This section reports the lattice parameter a and band gap of 15 crystals of space group P1. The values were computed at the HSE06 level using VASP.

| crystal | a (Å) | band gap (eV) |
|---|---|---|
| Cu4SiGeS6 | 6.392 | 1.82 |
| CdCu2GeS4 | 6.617 | 1.57 |
| Al7GaP4N4 | 5.978 | 0.96 |
| Mg2AsP7 | 5.128 | 1.09 |
| Ga2TeSe2 | 6.906 | 2.05 |
| BeCu2GeTeSe3 | 5.617 | 1.23 |
| Ga4Te5Se | 7.189 | 1.57 |
| Zn4PC4N7 | 5.378 | 3.75 |
| Pt8SeS7 | 6.446 | 1.22 |
| HfTi3Se8 | 6.196 | 0.79 |
| Be2SiGeAs2P2 | 5.245 | 1.38 |
| Al5Ga3P4N4 | 6.027 | 1.10 |
| SiO2 | 4.925 | 7.57 |
| Be2SiGeAs3P | 5.297 | 1.32 |
| Al3GaTe2Se2S2 | 7.205 | 2.78 |

The band gap ranges from 0.79 eV for HfTi3Se8 to 7.57 eV for SiO2. There is no discernible relation between the lattice parameter a and the band gap in these data.